**Density of states near the Fermi level, net spin moment per atom and degree of spin polarisation near the Fermi level for a set of crystals that contain palladium**

For 7 crystals that contain palladium, we calculated the density of states near the Fermi level, net spin moment per atom and degree of spin polarisation near the Fermi level with PBE as implemented in FLEUR MaX-R8.1. The crystal structures had been relaxed beforehand with a different method, PBEsol. Calculations such as these cannot show whether every crystal in the set can be made. Some are known only on paper.

| crystal | structure | DOS within 0.2 eV of the Fermi level (states/eV per atom) | net moment per atom (μB) | degree of spin polarisation (%) |
|---|---|---|---|---|
| MnFeCoPd | Pmmm | 0.831 | 2.14 | 57.3 |
| Fe4Co5Pd | Cmmm | 0.895 | 1.94 | 63.0 |
| Mn2FePd4Pt | Pmm2 | 0.795 | 1.52 | 29.8 |
| Co2PdPt | C2/m | 1.040 | 1.06 | 69.1 |
| CoNiPdPt | Pmmm | 1.334 | 0.86 | 68.6 |
| Co2Pd5Pt | Pm | 1.048 | 0.73 | 56.7 |
| VNi2Pd3SiGe2 | Pm | 0.650 | 0.15 | 18.0 |

There is a tendency for the degree of spin polarisation near the Fermi level to be higher where the density of states near the Fermi level is higher. A departure from this pattern appears for Co2Pd5Pt and Fe4Co5Pd. The density of states near the Fermi level is higher for Co2Pd5Pt (1.048 states/eV per atom) than for Fe4Co5Pd (0.895 states/eV per atom), yet the degree of spin polarisation near the Fermi level is lower for Co2Pd5Pt (56.7 %) than for Fe4Co5Pd (63.0 %).